Calculated formation energies for crystals of space group I4/mmm

VASP calculations with RPA@r2SCAN gave the formation energies of the 7 crystals of space group I4/mmm set out in the table. These runs used structures relaxed previously with r2SCAN. The column of mean atomic mass comes from the chemical formula, not from the calculations.

```
crystal	formation energy (eV/atom)	mean atomic mass (u)
Ta2Cu3	0.13	110.51
V2Al	-0.20	42.96
GaO	-1.73	42.86
AlO	-2.65	21.49
ZrCo2Si2	-0.70	53.05
InO	-1.53	65.41
Nb3Ni4	-0.18	73.36
```

Mean atomic mass and formation energy broadly go together here: a higher mean atomic mass usually comes with a higher formation energy. Compare InO and V2Al. Although InO has the higher mean atomic mass (65.41 u, with 42.96 u for V2Al), its formation energy is lower, at -1.53 eV/atom against -0.20 eV/atom.

The formation energy is highest for Ta2Cu3 (0.13 eV/atom) and lowest for AlO (-2.65 eV/atom). Mean atomic mass hardly separates V2Al from GaO (42.96 u and 42.86 u), whereas formation energy does so clearly (-0.20 eV/atom and -1.73 eV/atom). In the series AlO -2.65 eV/atom, GaO -1.73 eV/atom, InO -1.53 eV/atom, only one element is swapped for the next one down its group, and the formation energy increases at every step.